### Calculated band gaps for crystals that contain tellurium

The table lists band gaps for 7 crystals that contain tellurium, calculated at the rSCAN level with VASP. Before these calculations, all structures had been relaxed with r2SCAN+D3(BJ). Values of mean atomic mass come from the chemical formula rather than from the calculations.

```
crystal    structure  band gap (eV)  mean atomic mass (u)
TeCl4       I4_1/amd            3.3                  53.9
Te2C            Pbcn            1.0                  89.1
TeBr4       I4_1/amd            2.6                  89.4
CrSiTe3          R-3            0.6                  92.6
TiPtTe2S2       P2/m            0.0                  93.7
PtSnTe2S2       P2/m            0.3                 105.5
PtTe2      CdI2 type            0.0                 150.1
```

Averaged over the 3 crystals that contain platinum, the band gap is 0.1 eV, compared with 1.9 eV for the rest. A larger band gap generally goes with a lower mean atomic mass across these crystals. Compare TeBr4 with Te2C: the band gap is 2.6 eV against 1.0 eV, while the mean atomic mass is 89.4 u against 89.1 u, so the mean atomic mass of TeBr4 is higher despite its larger band gap.